### Computed effective hole mass, formation energy and minimum direct gap for crystals that contain sulfur

Listed below are the effective hole mass, formation energy and minimum direct gap of 11 crystals that contain sulfur, as calculated in Quantum ESPRESSO with PBE. Whereas the other quantities were calculated, the mean atomic mass is fixed by the chemical formula.

| crystal | mean atomic mass (u) | hole mass (mₑ) | formation energy (eV/atom) | minimum direct gap (eV) |
|---|---|---|---|---|
| Li4SO (P-43m) | 12.6 | 1.756 | -1.3401 | 2.986 |
| K2TaAgS4 (Fddd) | 61.9 | 1.476 | -1.0515 | 2.484 |
| Li2TaNbS6 (R3) | 48.0 | 0.734 | -0.9600 | 0.944 |
| Sc4CdAs4S (R3m) | 62.4 | 2.160 | -0.8520 | 1.410 |
| Zn3Cd5SeS7 (R3m) | 66.3 | 0.365 | -0.6746 | 1.045 |
| AlGa2InS6 (R3) | 47.4 | 0.639 | -0.6226 | 0.950 |
| ZnBe3Te2S2 (R3m) | 51.5 | 0.351 | -0.5803 | 1.654 |
| ZnCd4HgS6 (Cm) | 75.7 | 0.249 | -0.5747 | 0.755 |
| TlBiSeS (C2/m) | 131.1 | 0.211 | -0.4354 | 0.417 |
| Pb8Te3Se4S (P3m1) | 149.3 | 0.922 | -0.3976 | 1.000 |
| VGaSb4S10 (Cm) | 58.0 | 0.545 | -0.3196 | 0.766 |

The effective hole mass ranges from 0.211 mₑ for TlBiSeS to 2.160 mₑ for Sc4CdAs4S. In most cases, a larger effective hole mass is accompanied by a larger minimum direct gap. Compared with ZnBe3Te2S2, Li2TaNbS6 has the larger effective hole mass (0.734 mₑ against 0.351 mₑ) and nevertheless the smaller minimum direct gap (0.944 eV against 1.654 eV), contrary to the tendency.